# Crystals that contain oxygen: calculated minimum direct gap and effective hole mass

Here we look at 11 crystals that contain oxygen. Their minimum direct gap and effective hole mass, as listed below, are results of calculations with PBEsol, performed in CP2K. The geometry of each crystal was fixed in advance by a relaxation with r2SCAN. Only the mean atomic mass is not a calculated quantity here, as it follows from the formula.

| crystal | structure | minimum direct gap (eV) | hole mass (mₑ) | mean atomic mass (u) |
|---|---|---|---|---|
| HfCd4SiO8 | P2/m | 1.17 | 2.574 | 56 |
| Hf3GeO8 | Pmmm | 1.52 | 1.900 | 61 |
| TiO2 | fluorite | 1.79 | 0.564 | 27 |
| KLaGeO4 | P4/nmm | 1.88 | 1.689 | 45 |
| SnSiO4 | I4_1md | 2.29 | 1.416 | 35 |
| BaSrTiSnO6 | Pmmm | 2.87 | 1.070 | 49 |
| SiGeO4 | P-42_1m | 2.93 | 1.282 | 27 |
| KScTi2O6 | Amm2 | 2.94 | 1.595 | 28 |
| Hf2NbAlO8 | I-4 | 3.24 | 2.087 | 50 |
| Sc2O3 | Pbcn | 3.58 | 1.344 | 28 |
| Li3BrO | Pm-3m | 4.26 | 1.022 | 23 |

Among these crystals, the effective hole mass is largest for HfCd4SiO8 and smallest for TiO2, with values of 2.574 mₑ and 0.564 mₑ respectively. In most cases, a crystal whose mean atomic mass is higher also has an effective hole mass that is larger. The trend does not hold for BaSrTiSnO6 and KScTi2O6. Although the mean atomic mass of BaSrTiSnO6 is higher (49 u compared with 28 u), its effective hole mass of 1.070 mₑ is smaller than the 1.595 mₑ of KScTi2O6. If we separate the 3 crystals that contain hafnium from the rest, we find an average effective hole mass of 2.187 mₑ for this group and 1.248 mₑ for the remaining crystals. Not every crystal in this list is known to be makeable. Calculations of this kind cannot decide that, and some of these crystals exist only on paper.